## Computed band gap, mean nearest-neighbour distance and density for crystals that contain oxygen

In a series of SIESTA 5.4.2 calculations with BLYP, the band gap, mean nearest-neighbour distance and density were determined for 12 crystals that contain oxygen, and the table summarizes the outcome.

| crystal | structure | band gap (eV) | mean nearest-neighbour distance (Å) | density (g/cm³) |
|---|---|---|---|---|
| Sr2TaBiO6 | P4/mmm | 0.000 | 2.27 | 6.7 |
| WO3 | P4/nmm | 0.443 | 1.85 | 6.5 |
| W2MoO9 | P-3m1 | 0.197 | 1.93 | 5.8 |
| GaInCu2O4 | Pnnm | 0.238 | 1.95 | 5.8 |
| Ti2TaVO8 | Immm | 0.000 | 2.00 | 5.6 |
| LiNb2AgO6 | R3 | 2.224 | 1.99 | 5.3 |
| Ga4GeO8 | C2/m | 1.460 | 1.91 | 5.2 |
| HfSi3PbO9 | P-6c2 | 3.539 | 1.76 | 5.0 |
| TaNb3O10 | Pm | 2.371 | 1.88 | 4.1 |
| ZnSO4 | Pnma | 3.627 | 1.61 | 3.7 |
| Na2SeO | P-6m2 | 0.181 | 2.45 | 2.8 |
| TiGeO4 | F-43m | 3.984 | 1.78 | 2.1 |

The mean nearest-neighbour distance spans a range from 1.61 Å for ZnSO4 up to 2.45 Å for Na2SeO. As a rule, though not without exceptions, the crystals with a larger band gap are those with a smaller mean nearest-neighbour distance. Not all crystals follow the trend, as LiNb2AgO6 and WO3 show. The band gap is larger for LiNb2AgO6 (2.224 eV versus 0.443 eV), but the mean nearest-neighbour distance of LiNb2AgO6, 1.99 Å, is larger than that of WO3, 1.85 Å.